My calculations with MS2 in VASP gave the net spin moments per atom of the 8 crystals of space group Pmm2 shown in the table. The crystal structures used here had already been relaxed with PBEsol. I did not calculate the mean atomic mass, since it can be worked out from the chemical formula alone.

| crystal | net moment per atom (μB) | mean atomic mass (u) |
|---|---|---|
| FeCoNi2 | 1.5 | 58.0 |
| Fe2Co2Ni3Pd | 1.4 | 64.0 |
| CrNiAs | 0.9 | 61.9 |
| MnCrNi2As2 | 0.8 | 62.4 |
| MnNiAs | 0.8 | 62.9 |
| La4Mn3RuSi4 | 0.5 | 77.8 |
| CoCuAg2 | 0.5 | 84.6 |
| Ta2CrWN4 | 0.2 | 81.7 |

In general I found that a higher mean atomic mass goes together with a smaller net spin moment per atom, but not in every case. An example that breaks the pattern is Fe2Co2Ni3Pd compared with MnCrNi2As2. Its mean atomic mass (64.0 u) is higher than that of MnCrNi2As2 (62.4 u), and still its net spin moment per atom (1.4 μB) is larger than the 0.8 μB of MnCrNi2As2.